The minimum direct gaps listed here for 8 crystals that contain tantalum are calculated values (HSE06@PBE, GPAW). Structures were relaxed beforehand with r2SCAN. The mean atomic mass follows directly from each formula and is not an output of the calculations.

| crystal | structure | mean atomic mass (u) | minimum direct gap (eV) |
|---|---|---|---|
| KTaO3 | Fd-3m | 54 | 5.2 |
| K2TaAgS4 | Fddd | 62 | 3.6 |
| TaNbO5 | Pmc2_1 | 51 | 4.6 |
| TaNbAg2O6 | R3 | 59 | 4.0 |
| Mg2TaSb3O12 | Cmm2 | 44 | 3.8 |
| Ta2O5 | Pbam | 63 | 4.9 |
| TaNbS5 | Pmm2 | 62 | 2.0 |
| Ta2O5 | Cmmm | 63 | 4.6 |

No crystal in the table exceeds KTaO3 in minimum direct gap (5.2 eV), and none falls below TaNbS5 (2.0 eV). No consistent trend links mean atomic mass and minimum direct gap in these data. Crystals that contain niobium (3 in the table) average 3.5 eV in minimum direct gap, while the others average 4.4 eV.